Calculations with PET-OMAD-S in UPET 0.3.1 give the substitution energy, change in volume per atom and distance to the site's neighbours of the 8 arsenic-doped crystals that contain tin shown in the table.

| crystal | crystal structure | defect | substitution energy (eV) | change in volume (%) | mean distance to neighbours (Å) |
|---|---|---|---|---|---|
| SnSb | rock salt | As-doped, cell of 32 atoms | 0.3 | −0.580 | 2.962 |
| In4Sn3Pb | I-42m | As-doped, cell of 32 atoms | −0.2 | −1.610 | 2.902 |
| GeSn | wurtzite | As-doped, cell of 36 atoms | −0.1 | 0.415 | 2.699 |
| Ge3Sn | Fmm2 | As-doped, cell of 32 atoms | 0.2 | −0.830 | 2.549 |
| Si3Ge2Sn | P3m1 | As-doped, cell of 36 atoms | 0.4 | 0.392 | 2.541 |
| Si3Sn | C2/m | As-doped, cell of 32 atoms | −0.4 | −1.175 | 2.522 |
| Si2GeSn | P-4m2 | As-doped, cell of 32 atoms | 0.4 | 0.266 | 2.469 |
| Si3SnC4 | P3m1 | As-doped, −1.5% biaxial strain in the (0001) plane, cell of 32 atoms | 2.6 | 2.036 | 2.191 |

Crystals with a larger change in volume per atom generally have a higher substitution energy. As-doped GeSn departs from this: its change in volume per atom is larger than that of As-doped SnSb (0.415 % against −0.580 %), yet its substitution energy is lower (−0.1 eV against 0.3 eV). As-doped Si3Sn has the lowest substitution energy (−0.4 eV), and As-doped Si3SnC4 the highest (2.6 eV). Each defect is neutral, and its energy assumes that atoms are exchanged with the pure elements.